This table holds surface energy and mean nearest-neighbour distance for 7 films that contain molybdenum, all calculated in UPET at the PET-OMat-S level.

\begin{tabular}{lrrrr}
\hline
crystal & crystal structure & film & surface energy (J/m²) & mean nearest-neighbour distance (Å) \\
\hline
LiMoC2(11-20) & R-3m & 9.2 Å & 1.021 & 2.0126 \\
TiMoSi2(010) & P-6m2 & 7.3 Å & 1.894 & 2.5011 \\
TaMo(100) & Cmmm & 9.7 Å & 3.040 & 2.6968 \\
W2Mo(010) & Fmmm & 11.3 Å & 3.063 & 2.6897 \\
MoB2(10-11) & P6/mmm & 6.1 Å & 1.038 & 1.9005 \\
Nb2MoSi6(001) & C222 & 6.5 Å & 1.877 & 2.5690 \\
ReMo(10-10) & R-3m & 4.8 Å & 2.725 & 2.5733 \\
\hline
\end{tabular}

TaMo(100) has the largest mean nearest-neighbour distance, 2.6968 Å. MoB2(10-11) has the smallest, 1.9005 Å. The table shows a tendency for mean nearest-neighbour distance to follow surface energy. Crystals with a higher surface energy mostly have a larger mean nearest-neighbour distance. An exception: TiMoSi2(010) has a higher surface energy than Nb2MoSi6(001) (1.894 J/m², 1.877 J/m²), while its mean nearest-neighbour distance of 2.5011 Å is smaller than the 2.5690 Å of Nb2MoSi6(001).